For this report, the densities of states near the Fermi level of 8 crystals that contain oxygen were calculated with PBEsol using FLEUR, and the results are collected in the following table. All calculations were done on structures that had previously been relaxed with PBE. The mean atomic mass in the table is not a result of the calculations, since it follows directly from the chemical formula.

| crystal | mean atomic mass (u) | DOS within 0.2 eV of the Fermi level (states/eV per atom) |
|---|---|---|
| BiFeO3 (R3c) | 62.6 | 0.597 |
| NbO2 (P4_2/mnm) | 41.6 | 0.516 |
| Sr2RuSnO6 (C2/m) | 49.1 | 0.499 |
| AlGaHg2O4 (P-3m1) | 70.2 | 0.466 |
| La2AlRuO6 (P4/mmm) | 50.2 | 0.372 |
| LaCuSbO (P4/nmm) | 85.1 | 0.321 |
| SrCuO2 (Cmcm) | 45.8 | 0.177 |
| Sr2LuVO6 (P4/mmm) | 49.7 | 0.171 |

The density of states near the Fermi level ranges from 0.171 states/eV per atom for Sr2LuVO6, which has the lowest density of states near the Fermi level, up to 0.597 states/eV per atom for BiFeO3, which has the highest density of states near the Fermi level. The density of states near the Fermi level does not follow the mean atomic mass in any obvious pattern across this set of crystals. In terms of mean atomic mass, Sr2RuSnO6 and Sr2LuVO6 are almost the same (49.1 u against 49.7 u), whereas their density of states near the Fermi level is clearly different (0.499 states/eV per atom against 0.171 states/eV per atom). The mean density of states near the Fermi level of the other crystals is 0.454 states/eV per atom, while the 3 that contain strontium reach a mean of 0.282 states/eV per atom.